Results for crystals of space group Imma that contain germanium: mean nearest-neighbour distance and band gap

For 11 crystals of space group Imma that contain germanium, the mean nearest-neighbour distance and band gap were computed at the PBEsol level with GPAW. The table gives the results.

| crystal | mean nearest-neighbour distance (Å) | band gap (eV) |
|---|---|---|
| Si2GeN4 | 1.8310 | 1.853 |
| Ge2SiN4 | 1.9019 | 2.290 |
| ZnCdGeO4 | 1.9663 | 0.718 |
| SiGeC | 2.0314 | 0.000 |
| Si2Ge | 2.3715 | 0.368 |
| MoGeS4 | 2.3906 | 0.000 |
| Cu4SiGe | 2.4055 | 0.000 |
| SiGe2 | 2.4121 | 0.340 |
| SiGe4 | 2.4321 | 0.237 |
| SiGeSn | 2.4936 | 0.000 |
| BaGe5 | 2.7159 | 0.000 |

As the mean nearest-neighbour distance grows, the band gap tends to fall, though not in every case. An exception appears between SiGe2 (mean nearest-neighbour distance 2.4121 Å, band gap 0.340 eV) and SiGeC (mean nearest-neighbour distance 2.0314 Å, band gap 0.000 eV). The mean nearest-neighbour distance is larger for SiGe2, but its band gap is larger. A further exception is SiGe4: its mean nearest-neighbour distance of 2.4321 Å is larger than the 2.3906 Å of MoGeS4, yet its band gap (0.237 eV) is larger than that of MoGeS4 (0.000 eV). Band gaps calculated with PBEsol are usually smaller than measured ones.